This table holds calculated effective electron mass, band gap and volume per atom of 9 crystals that contain bromine. Method: LAK, program: VASP 6.6.1.

| crystal | electron mass (mₑ) | band gap (eV) | volume per atom (Å³) |
|---|---|---|---|
| CsCdBr3 (cubic perovskite) | 0.21 | 1.7 | 35.06 |
| CsMgBr3 (P6_3/mmc) | 0.32 | 5.1 | 32.87 |
| Cs4CaPb3Br12 (Im-3m) | 0.32 | 3.1 | 41.30 |
| CsCaBr3 (cubic perovskite) | 0.35 | 5.2 | 37.06 |
| KHBr2 (I4/mcm) | 0.35 | 5.3 | 26.92 |
| CsBr (rock salt) | 0.38 | 4.7 | 48.22 |
| CsSrBrCl2 (P4mm) | 0.42 | 5.2 | 38.73 |
| Cs2MgCdBr6 (P-3m1) | 0.51 | 4.0 | 34.22 |
| K2PtBr4 (P4/mmm) | 0.65 | 1.7 | 33.57 |

With almost equal band gap (5.3 eV and 5.2 eV), KHBr2 and CsSrBrCl2 still differ in volume per atom, at 26.92 Å³ and 38.73 Å³. No clear trend links the band gap to the volume per atom in these crystals.